The following table covers 9 crystals of space group R3c and gives their volume per atom, density and band gap as calculated with PBE in VASP 6.6.1. As a rule, PBE underestimates band gaps relative to measurement. Volumes from PBE usually come out slightly larger than measured, which makes the densities slightly too low.

| crystal | volume per atom (Å³) | density (g/cm³) | band gap (eV) |
|---|---|---|---|
| K3SbS4 | 30.65 | 2.5 | 2.14 |
| K3SbSe4 | 34.19 | 3.4 | 1.42 |
| K3SbTe4 | 40.68 | 3.8 | 0.40 |
| KAgBr3 | 31.09 | 4.1 | 0.00 |
| TiFeO3 | 10.50 | 4.8 | 0.00 |
| MnGeSe3 | 21.73 | 5.6 | 0.00 |
| VInO3 | 11.52 | 6.2 | 0.00 |
| ZrCdO3 | 13.35 | 6.3 | 2.50 |
| LuScO3 | 12.89 | 6.9 | 4.45 |

Replacing one element by the next in its group lowers the band gap each time: K3SbS4 2.14 eV, K3SbSe4 1.42 eV, K3SbTe4 0.40 eV. Across the table, the density and the band gap vary without a clear connection. VInO3 and ZrCdO3 share almost the same density (6.2 g/cm³, 6.3 g/cm³) and still differ clearly in band gap (0.00 eV, 2.50 eV).